Crystals with the fcc structure: computed lattice parameter a and density

The table below lists the lattice parameter a and density of 10 crystals with the fcc structure, all calculated with rSCAN in GPAW.

| crystal | a (Å) | density (g/cm³) |
|---|---|---|
| Pd | 3.91 | 11.786 |
| Cu | 3.58 | 9.201 |
| Co | 3.51 | 9.040 |
| Ni | 3.48 | 9.257 |
| Al | 4.00 | 2.800 |
| Ta | 4.21 | 16.133 |
| Pt | 3.95 | 21.084 |
| Ru | 3.78 | 12.397 |
| Ti | 4.10 | 4.620 |
| Ir | 3.84 | 22.485 |

Among these crystals, the highest density belongs to Ir (22.485 g/cm³) and the lowest density to Al (2.800 g/cm³). Here, lattice parameter a and density vary without any clear connection between them.